**Table of volume per atom, formation energy and density for crystals of space group P6/mmm**

Calculations with r2SCAN in VASP 6.6.1 gave the volume per atom, formation energy and density of the 7 crystals of space group P6/mmm listed here. Mean atomic masses were taken from the composition given by each formula and were not part of the calculated results.

| crystal | volume per atom (Å³) | mean atomic mass (u) | formation energy (eV/atom) | density (g/cm³) |
|---|---|---|---|---|
| InSb2 | 27.9 | 119.45 | 0.16 | 7.10 |
| WS3 | 27.6 | 70.00 | -0.09 | 4.21 |
| CaCd2 | 25.9 | 88.30 | -0.37 | 5.66 |
| NaPt3B | 14.8 | 123.81 | -0.51 | 13.88 |
| NaAlPt3 | 17.1 | 127.04 | -0.66 | 12.33 |
| BaSb2 | 36.6 | 126.95 | -0.78 | 5.75 |
| LaAu2 | 24.3 | 177.62 | -0.90 | 12.13 |

- NaPt3B showed the highest density in the table (13.88 g/cm³), while the lowest density, 4.21 g/cm³, was found for WS3.
- The crystals with the larger volume per atom generally had the lower density.
- The tendency did not hold for InSb2 and CaCd2. With a larger volume per atom (27.9 Å³ against 25.9 Å³), InSb2 nevertheless had the higher density of the two (7.10 g/cm³ against 5.66 g/cm³).
- Although InSb2 had the larger volume per atom, it was denser than CaCd2, because its mean atomic mass was higher: 119.45 u against 88.30 u.